A table of formation energy, density, bulk modulus and density of states near the Fermi level for crystals of space group P3m1

In this example we computed the formation energy, density, bulk modulus and density of states near the Fermi level of 12 crystals of space group P3m1. Every calculation used PBEsol and was run in the unnamed code.

```
crystal,formation energy (eV/atom),density (g/cm³),bulk modulus (GPa),DOS within 0.2 eV of the Fermi level (states/eV per atom)
In3NiAg,-0.08,8.72,86.5,0.3
AlIn2Sb2N,0.08,5.57,54.8,0.2
HfTa2SiC4,-0.01,9.60,192.6,0.5
Hf2TaC2N,-1.16,13.78,283.1,0.3
Al2CuPt,-0.26,9.04,137.4,0.3
TaNbC,-0.61,11.54,253.5,0.3
TaWMoP3,-0.75,10.50,235.7,0.4
TiVMo2N4,-1.03,7.66,345.4,0.5
Al2GaBiAs2,-0.15,5.21,57.9,0.0
HfTaNbC3,-0.80,11.90,303.5,0.3
HfWCN,-0.70,14.65,310.2,0.4
TaVCN,-0.75,10.84,322.2,0.7
```

When we sorted the crystals by bulk modulus, the formation energy mostly went the other way: where the bulk modulus was higher, the formation energy was usually lower. The trend did not hold for every pair. TaVCN had the higher bulk modulus (322.2 GPa against 283.1 GPa), yet its formation energy (−0.75 eV/atom) was higher than that of Hf2TaC2N (−1.16 eV/atom). The bulk modulus was highest for TiVMo2N4 at 345.4 GPa and lowest for AlIn2Sb2N at 54.8 GPa. We split the table into two groups. The 3 crystals that contain aluminium had a mean bulk modulus of 83.4 GPa, and the rest had a mean of 259.2 GPa.